Calculated effective electron mass and band gap for crystals of space group P-3m1 that contain oxygen

Each row is one of 6 crystals of space group P-3m1 that contain oxygen, with its calculated effective electron mass and band gap. The method was r2SCAN, and the program was GPAW. PBEsol was used for the relaxation that preceded these calculations.

\begin{tabular}{lrr}
\hline
crystal & electron mass (mₑ) & band gap (eV) \\
\hline
K3Cr2CuO8 & 2.398 & 1.2 \\
AlGaCu2O4 & 0.559 & 1.7 \\
ScGaCu2O4 & 0.488 & 1.3 \\
ScAl2InO6 & 0.468 & 3.6 \\
YAl2InO6 & 0.440 & 3.3 \\
Al2GaInO6 & 0.301 & 3.4 \\
\hline
\end{tabular}

- Effective electron mass and band gap run in opposite directions, as a rule. A larger effective electron mass mostly comes with a smaller band gap.
- AlGaCu2O4 and ScGaCu2O4 go against this. AlGaCu2O4 has the larger effective electron mass (0.559 mₑ against 0.488 mₑ) but the larger band gap (1.7 eV against 1.3 eV).
- Of the crystals, 3 contain indium. Their mean band gap is 3.4 eV, against 1.4 eV for the others.